### The minimum direct gaps of crystals that contain boron as calculated

I used the unnamed code with HSE06 to calculate the minimum direct gaps of 9 crystals that contain boron. The table collects the results. For the structures I relied on a prior relaxation with PBEsol. I did not calculate the mean atomic mass. It follows directly from the formula of each crystal.

<table>
<tr><th>crystal</th><th>minimum direct gap (eV)</th><th>mean atomic mass (u)</th></tr>
<tr><td>B3SbAsP (Cm)</td><td>1.7</td><td>43</td></tr>
<tr><td>Y3ScIn4B4N12 (P3m1)</td><td>1.2</td><td>41</td></tr>
<tr><td>B2SbN3 (C2/m)</td><td>1.2</td><td>31</td></tr>
<tr><td>InB2N3 (C2/m)</td><td>1.3</td><td>30</td></tr>
<tr><td>Al2InBN4 (P-42m)</td><td>3.2</td><td>29</td></tr>
<tr><td>LiGeBO4 (I-4)</td><td>6.9</td><td>22</td></tr>
<tr><td>Al2BN3 (P3m1)</td><td>5.8</td><td>18</td></tr>
<tr><td>Al2BN3 (P6_3mc)</td><td>5.9</td><td>18</td></tr>
<tr><td>B2PN (P3m1)</td><td>1.8</td><td>17</td></tr>
</table>

For the crystals that contain aluminium, 3 in all, the minimum direct gap averages 5.0 eV, while the others average 2.4 eV. As a rule, the mean atomic mass falls as the minimum direct gap rises in this table, though not in every case. I note LiGeBO4 and B2PN as one departure from the rule. The minimum direct gap of LiGeBO4 (6.9 eV) is larger than that of B2PN (1.8 eV), and still its mean atomic mass, 22 u, is higher than 17 u. The tendency likewise fails for B3SbAsP and B2SbN3. With 1.7 eV, B3SbAsP has the larger minimum direct gap of the two (B2SbN3: 1.2 eV), and still its mean atomic mass of 43 u is higher than the 31 u of B2SbN3.